Work function and density of states near the Fermi level for a set of films that contain nickel

The work function and density of states near the Fermi level in the following table are calculated values. They were obtained with vdW-DF2 in SIESTA for 7 films that contain nickel. The crystal structures were relaxed beforehand with PBE, a different method from the one used for these calculations.

\begin{tabular}{lrrrr}
\hline
crystal & crystal structure & film & work function (eV) & DOS within 0.2 eV of the Fermi level (states/eV per atom) \\
\hline
TiNiSi2(100) & Pmn2\_1 & 3.8 Å & 4.423 & 0.61 \\
TaAl2Ni(100) & I-4m2 & 7.6 Å & 3.923 & 0.83 \\
ZnNi(110) & P4/mmm & 7.7 Å & 4.357 & 0.46 \\
FeNi(110) & P4/mmm & 5.3 Å & 4.361 & 0.98 \\
Ni3Sb(100) & Pmmn & 8.6 Å & 4.542 & 0.98 \\
TiAl2CoNi2(11-20) & P3m1 & 6.2 Å & 4.348 & 0.95 \\
InNiAuSn(11-20) & P3m1 & 6.3 Å & 4.399 & 0.57 \\
\hline
\end{tabular}

No clear connection between the work function and the density of states near the Fermi level can be seen in this table. A close work function does not mean a close density of states near the Fermi level. For ZnNi(110), the work function is 4.357 eV and the density of states near the Fermi level 0.46 states/eV per atom, for TiAl2CoNi2(11-20) the work function is 4.348 eV and the density of states near the Fermi level 0.95 states/eV per atom.